For 17 crystals of space group P6/mmm that contain boron we calculated the elastic constant C12, elastic constant C33 and formation energy with PET-OMAD-S, using UPET, and the results are collected in the table below.

| crystal | C12 (GPa) | C33 (GPa) | formation energy (eV/atom) |
|---|---|---|---|
| MgTi3B8 | 34.9 | 381 | -0.86 |
| HfB2 | 47.7 | 364 | -1.05 |
| Hf3TaB8 | 49.6 | 347 | -0.98 |
| Hf3NbB8 | 50.1 | 346 | -0.99 |
| YB2 | 50.5 | 313 | -0.63 |
| YZr3B8 | 53.2 | 375 | -0.97 |
| Y3ZrB8 | 58.0 | 336 | -0.74 |
| ZrNbB4 | 58.3 | 346 | -0.95 |
| ScNbB4 | 58.9 | 338 | -0.92 |
| Mg3TiB8 | 72.3 | 322 | -0.34 |
| HfNb3B8 | 90.6 | 342 | -0.86 |
| AlB2 | 97.3 | 394 | -0.04 |
| NbB2 | 99.3 | 345 | -0.78 |
| NbMoB4 | 106.4 | 378 | -0.55 |
| TaMo2B6 | 120.2 | 350 | -0.46 |
| HfAl3B8 | 122.4 | 393 | -0.25 |
| VB2 | 128.0 | 462 | -0.80 |

The highest formation energy in the table belongs to AlB2, at -0.04 eV/atom, while HfB2 has the lowest, at -1.05 eV/atom. On the whole, crystals with a higher formation energy also tend to have a higher elastic constant C12, although the trend is not without exceptions. Mg3TiB8 and VB2 go against this tendency: with a formation energy of -0.34 eV/atom, Mg3TiB8 exceeds VB2 (-0.80 eV/atom) in this respect, yet its elastic constant C12, 72.3 GPa, is lower than that of VB2, 128.0 GPa. A further case is YB2 compared with HfNb3B8: the formation energy of YB2 is higher (-0.63 eV/atom against -0.86 eV/atom), and still its elastic constant C12 of 50.5 GPa is lower than the 90.6 GPa found for HfNb3B8.